## Net spin moment per atom and formation energy of crystals that contain technetium

None of the values below were measured. The net spin moment per atom and formation energy of these 9 crystals that contain technetium were calculated with PBE+U in VASP.

```
crystal	structure	net moment per atom (μB)	formation energy (eV/atom)
Gd2Mg17Tc4	I-42m	0.618	0.119
EuTcGe	Pnma	2.281	-0.113
Gd2GaTc	P6_3cm	3.630	-0.179
GdAl8Tc4	I4/mmm	0.550	-0.432
Ni2Tc2O7	I4_1/amd	0.000	-1.483
Co2TcO4	Imma	0.420	-1.536
Fe2Tc2O7	I4_1/amd	0.000	-1.677
Mn2Tc2O7	I4_1/amd	0.000	-1.921
Ba2MnTcO6	I4/mmm	0.000	-2.601
```

Gd2Mg17Tc4 tops the list for formation energy with 0.119 eV/atom, while Ba2MnTcO6 comes last with −2.601 eV/atom. Where the formation energy is higher, the net spin moment per atom is mostly larger too. Gd2Mg17Tc4 and Gd2GaTc go against this tendency. Gd2Mg17Tc4 has the higher formation energy (0.119 eV/atom against −0.179 eV/atom), yet its net spin moment per atom is smaller than that of Gd2GaTc: 0.618 μB compared with 3.630 μB. The 5 crystals that contain oxygen have a mean formation energy of −1.844 eV/atom, the others one of −0.151 eV/atom.